### Table of crystals of space group P2/m that contain ruthenium with formation energy, lattice parameter a and density

The following table holds formation energy, lattice parameter a and density of 6 crystals of space group P2/m that contain ruthenium, as computed with PBE in the unnamed plane-wave code. The column of mean atomic mass comes from the chemical formula alone.

| crystal | mean atomic mass (u) | formation energy (eV/atom) | a (Å) | density (g/cm³) |
|---|---|---|---|---|
| NiIr2RuSi8 | 64 | -0.4104 | 6.900 | 7.106 |
| CoNiIrRuSi8 | 53 | -0.4081 | 6.886 | 6.181 |
| TiTaRu2Si4 | 68 | -0.5101 | 5.311 | 7.767 |
| TiTaRu2 | 108 | -0.1724 | 4.481 | 11.300 |
| La2Fe3Ru3Si4 | 72 | -0.5410 | 5.360 | 7.485 |
| Co2NiRuSi8 | 42 | -0.3969 | 6.701 | 5.147 |

For the lattice parameter a, NiIr2RuSi8 leads the table with 6.900 Å, and TiTaRu2 comes last with 4.481 Å. We see a general tendency for a larger lattice parameter a to go with a lower density. Not every pair follows the pattern. For NiIr2RuSi8 and Co2NiRuSi8, the lattice parameters a are 6.900 Å and 6.701 Å, so NiIr2RuSi8 has the larger lattice parameter a, yet the densities are 7.106 g/cm³ and 5.147 g/cm³, and the density of NiIr2RuSi8 is the higher one.

With PBE, volumes are usually a little larger than measured, so densities are a little too low.